The table that follows gathers 7 crystals that contain beryllium together with their minimum optical phonon frequency, isotopically pure lattice thermal conductivity at 300 K and density. The values are not measured but calculated, with r2SCAN as implemented in the unnamed plane-wave code.

```
crystal      structure  min. optical phonon at Γ (cm⁻¹)  lattice thermal conductivity at 300 K, single isotopes (W/(m K))  density (g/cm³)
BeHg2S3           Imm2                             23.4                                                              1.46            6.550
BeCd5Te4Se2       P3m1                             20.0                                                              3.24            5.540
ZnBeTe2         Pmc2_1                             49.6                                                             17.52            5.367
ZnBeSe2         Pmn2_1                             69.1                                                             19.12            4.867
BeGeAs2          I-42d                            106.2                                                             47.50            4.859
ZnBeSe2         Pmc2_1                             64.0                                                             19.97            4.859
ZnBeS2           I-42d                            117.3                                                             20.89            3.423
```

There is a tendency, though not a strict one, for the isotopically pure lattice thermal conductivity at 300 K to decrease as the density increases. I note an exception in BeGeAs2 and ZnBeS2. Although BeGeAs2 has a higher density (4.859 g/cm³) than ZnBeS2 (3.423 g/cm³), its isotopically pure lattice thermal conductivity at 300 K of 47.50 W/(m K) is higher than the 20.89 W/(m K) found for ZnBeS2. Among the crystals that contain zinc, of which there are 4, the density averages 4.629 g/cm³, while among the rest it averages 5.650 g/cm³.